Here we list band gaps for 16 crystals that contain phosphorus. The calculations used PBE and were run in GPAW. The crystal structures were relaxed with LDA before these calculations. Mean atomic mass comes from the chemical formula, not from the calculations.

```
crystal           band gap (eV)  mean atomic mass (u)
HfMoPC (P3m1)              0.00                  79.4
MoP (NiAs type)            0.00                  63.5
GaP (NiAs type)            0.00                  50.3
AlInBiP (Pm)               0.00                  95.4
Ga3SbAsP (P3m1)            0.00                  72.8
In2AsP (P3m1)              0.19                  83.9
GaIn3SbP3 (R3m)            0.21                  78.6
AlInSbP (Pm)               0.24                  73.6
B3SbAsP (P3m1)             0.43                  43.3
AlInAsP (R3m)              0.99                  61.9
NaAg2PS4 (P-42c)           1.46                  49.7
NaAg2PS4 (I-4)             1.53                  49.7
Al2Ga3P5 (Cm)              1.56                  41.8
Al4GaP5 (Imm2)             1.58                  33.3
NaAg2PS4 (I-42m)           1.67                  49.7
Sc3PO7 (R3m)               4.84                  25.3
```

As a rule of thumb, a higher mean atomic mass comes with a smaller band gap in this table. Some crystals do not follow it. Compare GaIn3SbP3 and GaP. GaIn3SbP3 has the higher mean atomic mass, 78.6 u against 50.3 u. But its band gap is larger, 0.21 eV against 0.00 eV.

These calculations do not show whether all of these crystals can be made. Some exist only on paper.